### Density of states near the Fermi level and work function of films with (100) faces

The density of states near the Fermi level and work function given here for 11 films with (100) faces are calculated values (MS2, GPAW). The structures used in these calculations had previously been relaxed with PBEsol.

```
crystal	crystal structure	film	DOS within 0.2 eV of the Fermi level (states/eV per atom)	work function (eV)
OsB2(100)	Pmmn	4.3 Å	0.358	5.01
CuAgPdSn(100)	Pmn2_1	9.0 Å	0.378	4.64
CoGe(100)	C2/m	17.1 Å	0.543	4.57
TiPdSi2(100)	P2_1/m	9.7 Å	0.470	4.55
Ga3Co(100)	P4_2/mnm	9.3 Å	0.512	4.44
Ta2AlGa4Tl(100)	–	8 Å, Tl at the surface	0.554	4.42
LuNi2B2C(100)	I4/mmm	5.1 Å	0.509	4.29
TiGe2(100)	Fddd	6.2 Å	0.766	4.05
CeRh2P2(100)	P4/nmm	6.2 Å	1.140	3.89
Ba3SrCa(100)	–	11 Å, Ca at the surface	1.148	2.56
CsBa3Sr(100)	–	11 Å, Cs at the surface	1.433	2.05
```

Among the listed crystals, the work function is largest for OsB2(100) (5.01 eV) and smallest for CsBa3Sr(100) (2.05 eV). In general, the work function is smaller where the density of states near the Fermi level is higher. Although the density of states near the Fermi level of CoGe(100) (0.543 states/eV per atom) is higher than that of LuNi2B2C(100) (0.509 states/eV per atom), the work function of CoGe(100) (4.57 eV) is larger than that of LuNi2B2C(100) (4.29 eV). Although the density of states near the Fermi level of CeRh2P2(100) (1.140 states/eV per atom) is close to that of Ba3SrCa(100) (1.148 states/eV per atom), their work function differs markedly: 3.89 eV against 2.56 eV.